Table of maximum zone-centre phonon frequency without LO shift, volume per atom, minimum optical phonon frequency and formation energy for crystals of space group P3m1

For 7 crystals of space group P3m1, I calculated the maximum zone-centre phonon frequency without LO shift, volume per atom, minimum optical phonon frequency and formation energy with PET-OMAD-S in UPET 0.3.1. The results are in the table below.

| crystal | max. phonon at Γ, no LO shift (cm⁻¹) | volume per atom (Å³) | min. optical phonon at Γ (cm⁻¹) | formation energy (eV/atom) |
|---|---|---|---|---|
| YAlGaN3 | 658.3 | 10.634 | 100.6 | -0.9737 |
| MgZnCdSe3 | 294.1 | 25.512 | 37.3 | -0.7979 |
| AlMoN2 | 767.6 | 11.019 | 178.2 | -0.7885 |
| TaWMo3N5 | 545.3 | 10.097 | 67.0 | -0.6525 |
| Al2GaIn3As6 | 352.7 | 25.506 | 29.9 | -0.2689 |
| GaInBi2 | 164.9 | 34.783 | 21.9 | 0.0715 |
| ZrSi7Ge4C4 | 753.2 | 14.701 | -27.2 | 0.1872 |

The minimum optical phonon frequency is highest for AlMoN2 and lowest for ZrSi7Ge4C4, at 178.2 cm⁻¹ and -27.2 cm⁻¹. The minimum optical phonon frequency and the formation energy tend to move in opposite directions: crystals with a higher minimum optical phonon frequency mostly show a lower formation energy.

An exception can be seen in AlMoN2, whose minimum optical phonon frequency (178.2 cm⁻¹) is higher than that of YAlGaN3 (100.6 cm⁻¹), while its formation energy (-0.7885 eV/atom) is higher than that of YAlGaN3 (-0.9737 eV/atom). Averaged over the 3 crystals that contain nitrogen, the minimum optical phonon frequency is 115.3 cm⁻¹. For the remaining crystals it is 15.5 cm⁻¹. Where the table gives a phonon frequency below zero, this represents an imaginary frequency. The corresponding structure is therefore not stable in this form.